Calculated net spin moment per atom and volume per atom for crystals of space group P2/m

The table below lists the net spin moment per atom and volume per atom of 10 crystals of space group P2/m, all calculated with PBE in VASP 6.6.1.

```
crystal	net moment per atom (μB)	volume per atom (Å³)
MnCoB8	0.109	7.23
Li2CoGeO4	0.375	9.23
FeNiO2	0.000	9.62
Fe3Co2Ni	2.059	11.49
Fe2CoCu	1.675	11.59
CoCu2Ag	0.370	13.27
MnFe2CoPd2	1.978	13.47
Mn3Co2Pt5	1.654	14.28
Zn4Fe2Hg	0.000	15.38
MnFe2PdAs8	0.137	16.30
```

The volume per atom does not follow the net spin moment per atom in any obvious pattern within this set.